**The surface energy and mean nearest-neighbour distance of films with (010) faces**

The 15 films with (010) faces in the table below were calculated with SevenNet-0 in SevenNet, and for each we give the surface energy and mean nearest-neighbour distance.

<table>
<tr><th>crystal</th><th>crystal structure</th><th>film</th><th>surface energy (J/m²)</th><th>mean nearest-neighbour distance (Å)</th></tr>
<tr><td>Y2Al2SiGe(010)</td><td>Amm2</td><td>8.0 Å</td><td>1.050</td><td>2.749</td></tr>
<tr><td>VMnAlB2(010)</td><td>Amm2</td><td>8.7 Å</td><td>2.583</td><td>2.018</td></tr>
<tr><td>BaAg2SnS4(010)</td><td>I222</td><td>7.1 Å</td><td>0.167</td><td>2.521</td></tr>
<tr><td>W2Si3Ge(010)</td><td>Amm2</td><td>6.9 Å</td><td>1.161</td><td>2.560</td></tr>
<tr><td>Ni2Si(010)</td><td>Pnma</td><td>5.6 Å</td><td>1.734</td><td>2.299</td></tr>
<tr><td>GeO2(010)</td><td>Pbcn</td><td>10.8 Å</td><td>1.168</td><td>1.855</td></tr>
<tr><td>HfSiO4(010)</td><td>Cmmm</td><td>6.5 Å</td><td>0.932</td><td>1.835</td></tr>
<tr><td>SiO2(010)</td><td>Cc</td><td>13.2 Å</td><td>1.688</td><td>1.595</td></tr>
<tr><td>TiCrO4(010)</td><td>Cmmm</td><td>13.0 Å</td><td>0.306</td><td>1.885</td></tr>
<tr><td>NbW(010)</td><td>Cmmm</td><td>4.5 Å</td><td>2.982</td><td>2.650</td></tr>
<tr><td>YNi(010)</td><td>Pnma</td><td>6.1 Å</td><td>1.089</td><td>2.635</td></tr>
<tr><td>SiGeO4(010)</td><td>P2_1/c</td><td>8.7 Å</td><td>0.846</td><td>1.778</td></tr>
<tr><td>V3Mn(010)</td><td>Cmmm</td><td>8.5 Å</td><td>2.893</td><td>2.362</td></tr>
<tr><td>Te(010)</td><td>Pm-3m</td><td>13.7 Å</td><td>0.080</td><td>3.094</td></tr>
<tr><td>Ga4Sb3As(010)</td><td>Cm</td><td>4.3 Å</td><td>0.304</td><td>2.548</td></tr>
</table>

The mean nearest-neighbour distance and the surface energy vary largely independently of each other across the table. NbW(010) and YNi(010) have almost the same mean nearest-neighbour distance (2.650 Å and 2.635 Å) but a clearly different surface energy: 2.982 J/m² against 1.089 J/m². NbW(010) has the highest surface energy in the table, at 2.982 J/m², and Te(010) has the lowest surface energy, at 0.080 J/m².